Using SIESTA with vdW-DF-C09, the net spin moment per atom and maximum zone-centre phonon frequency without LO shift were computed for 8 crystals of two elements. The table below summarises the results.

| crystal | structure | net moment per atom (μB) | max. phonon at Γ, no LO shift (cm⁻¹) |
|---|---|---|---|
| NiCl2 | R-3m | 0.667 | 269.5 |
| VTe2 | CdI2 type | 0.341 | 263.0 |
| MnCl2 | R-3m | 1.667 | 262.3 |
| CrBr2 | rutile | 1.333 | 220.7 |
| FeBr2 | rutile | 1.333 | 212.5 |
| NiBr2 | R-3m | 0.667 | 209.8 |
| MnBr2 | rutile | 1.667 | 202.6 |
| MnTe | NiAs type | 1.962 | 186.8 |

A smaller net spin moment per atom was usually found in the crystals whose maximum zone-centre phonon frequency without LO shift was higher. One exception was MnCl2, whose maximum zone-centre phonon frequency without LO shift of 262.3 cm⁻¹ was higher than the 209.8 cm⁻¹ of NiBr2, while its net spin moment per atom, 1.667 μB, was larger than that of NiBr2, 0.667 μB. The largest net spin moment per atom in the table was that of MnTe (1.962 μB), and the smallest was that of VTe2 (0.341 μB).